# The band gaps of crystals that contain tin

For 8 crystals that contain tin, the band gaps were calculated with LAK using VASP 6.6.1, and the results are gathered in the following table. The crystal structures used in these calculations had previously been relaxed with PBE. Whereas the other quantities were calculated, the mean atomic mass is obtained directly from the formula of each crystal.

| crystal | structure | band gap (eV) | mean atomic mass (u) |
|---|---|---|---|
| Zn3AlPt3Sn | Amm2 | 0.00 | 115.88 |
| Ge6SnPb | Pm | 0.00 | 95.21 |
| Si2Ge3Sn7 | P3m1 | 0.00 | 92.09 |
| CsSnBr2Cl | P4/mmm | 1.06 | 89.38 |
| Sr2SnO4 | I4/mmm | 3.46 | 51.14 |
| SiGeSn2O8 | C2 | 3.21 | 38.84 |
| Ti2Ge3SnO9 | P4/mmm | 1.81 | 38.42 |
| Mg4SiSnO8 | F-43m | 3.95 | 26.57 |

For the 4 crystals that contain oxygen, the band gap averages 3.11 eV, whereas for the remaining crystals it averages 0.27 eV. Broadly speaking, the mean atomic mass falls as the band gap rises in this set, so that crystals with a larger band gap mostly show a lower mean atomic mass. An exception can be seen in Sr2SnO4 compared with Ti2Ge3SnO9, since Sr2SnO4 has a larger band gap (3.46 eV as opposed to 1.81 eV) but a higher mean atomic mass (51.14 u as opposed to 38.42 u).